### Calculated maximum zone-centre phonon frequency without LO shift, density and formation energy for crystals of four elements

This table holds maximum zone-centre phonon frequency without LO shift, density and formation energy for 10 crystals of four elements. The values come from PET-MAD-S 1.6 calculations run in UPET. The column for mean atomic mass is taken from the formula, not from the calculations.

```
crystal      structure  max. phonon at Γ, no LO shift (cm⁻¹)  density (g/cm³)  formation energy (eV/atom)  mean atomic mass (u)
Cu2GeBiP          P4mm                                241.27            7.332                        0.18                    88
Cu2GeSbP          P4mm                                240.67            6.220                        0.16                    70
Al2InBi2As          Cm                                329.94            5.985                       -0.16                   110
W2MoSi5Ge         Fmm2                                425.27            9.191                       -0.28                    75
Cu2HgSnSe4         I-4                                204.83            6.395                       -0.33                    95
Hf2Pb2P3Cl3      P-6m2                                320.99            6.949                       -0.75                    97
La2CuPdSb4       P-4m2                                170.35            7.670                       -0.90                   117
KWN2F           P4/mmm                                510.28            6.805                       -1.02                    54
K2CdSiS4         I-42m                                517.95            2.575                       -1.06                    43
Rb2NaBiF6       P4/mmm                                449.85            4.554                       -2.80                    52
```

No crystal here exceeds the maximum zone-centre phonon frequency without LO shift of K2CdSiS4, which is 517.95 cm⁻¹, and none falls below that of La2CuPdSb4, which is 170.35 cm⁻¹. The mean atomic mass and the maximum zone-centre phonon frequency without LO shift tend to move in opposite directions: a higher mean atomic mass usually comes with a lower maximum zone-centre phonon frequency without LO shift. An exception appears with Al2InBi2As (mean atomic mass 110 u, maximum zone-centre phonon frequency without LO shift 329.94 cm⁻¹) and Cu2GeSbP (mean atomic mass 70 u, maximum zone-centre phonon frequency without LO shift 240.67 cm⁻¹): the crystal with the higher mean atomic mass, Al2InBi2As, has the higher maximum zone-centre phonon frequency without LO shift. Of the crystals in the table, 4 contain copper. Their mean maximum zone-centre phonon frequency without LO shift is 214.28 cm⁻¹, and that of the others is 425.71 cm⁻¹.